### The distance to the site's neighbours and change in volume per atom of point defects in crystals that contain tin

For 14 point defects in crystals that contain tin, the distance to the site's neighbours and change in volume per atom were calculated with MACE-MPA-0 in MACE. The values are collected in the following table.

```
crystal    crystal structure                                              defect  mean distance to neighbours (Å)  change in volume (%)
MgCu4Sn                F-43m                          Ga-doped, cell of 24 atoms                            2.975                  -0.1
Cu3Ag3Sn2               Pmm2                                            16.7% Au                            2.927                   0.3
Cu2AuSn                 Amm2                                            12.5% Li                            2.829                   0.2
LiPd2Sn              Heusler                          Pt-doped, cell of 32 atoms                            2.745                   0.0
Si5Sn3                   R3m  16.7% Sb, +1.6% biaxial strain in the (0001) plane                            2.705                   0.1
SnO2                    Cmmm      25% P, −2.4% biaxial strain in the (110) plane                            2.638                  23.8
SnS2                   Fd-3m                                            6.25% Mg                            2.626                   0.4
Si3Ge4Sn                Pmm2                                            12.5% As                            2.575                   0.1
Cu2ZnSnS4                I-4                          Lu-doped, cell of 32 atoms                            2.546                   0.7
Si11Sn                  P3m1                           P-doped, cell of 48 atoms                            2.386                  -0.5
ZnSnO3                  C2/m                                            16.7% Ga                            2.048                  -3.0
Ba2TiSnO6              Fm-3m                          Fe-doped, cell of 40 atoms                            2.045                   0.6
SiGe4SnN8               C2/m                                             6.25% C                            1.992                   0.9
AlCuSnO4                Imma                                             12.5% N                            1.900                  -0.8
```

The change in volume per atom and the distance to the site's neighbours show no clear relation in this table. Of all entries, SnO2 with 25% P shows the largest change in volume per atom and ZnSnO3 with 16.7% Ga the smallest, with values of 23.8 % and -3.0 %.